## Table of shear modulus and Debye temperature for crystals of space group R3c

Each row holds one of 7 crystals of space group R3c. The columns give shear modulus and Debye temperature. The values come from calculations with SevenNet-l3i5 in SevenNet.

```
crystal	shear modulus (GPa)	elastic Debye temperature (K)
AlInO3	91.9	592.5
YGaO3	61.5	474.5
TiAlO3	79.8	682.1
Na3AsSe3	6.2	151.0
AlGaO3	108.3	723.1
ScInO3	64.5	492.0
ZrZnO3	58.4	469.0
```

The shear modulus ranges from 6.2 GPa for Na3AsSe3 to 108.3 GPa for AlGaO3. In most pairs of crystals, the one with the higher Debye temperature also has the higher shear modulus. One exception is TiAlO3. Its Debye temperature of 682.1 K exceeds the 592.5 K of AlInO3. Its shear modulus, 79.8 GPa, is nevertheless lower than the 91.9 GPa of AlInO3.